For 7 crystals of two elements, the effective electron mass, effective hole mass, band gap and mean nearest-neighbour distance were calculated with PBEsol, using VASP 6.6.1. The results are collected in the following table.

```
crystal	structure	electron mass (mₑ)	hole mass (mₑ)	band gap (eV)	mean nearest-neighbour distance (Å)
PtN2	Pa-3	0.70	0.3	1.6	1.637
CuCl	zinc blende	0.20	0.7	0.6	2.293
Na2Se	antifluorite	0.23	0.7	2.0	2.933
CaO	rock salt	0.55	0.8	3.5	2.388
KSb	P2_1/c	0.39	1.3	0.7	3.187
CO2	P4_12_12	0.92	1.4	6.5	1.374
Te8O	C2	0.17	0.8	0.3	2.614
```

Of all the crystals listed, CO2 had the largest effective electron mass and Te8O the smallest. Where the effective electron mass was larger, the band gap was mostly larger too. This did not hold for PtN2 and Na2Se. The effective electron mass of PtN2 was larger (0.70 mₑ against 0.23 mₑ), while its band gap was smaller (1.6 eV against 2.0 eV).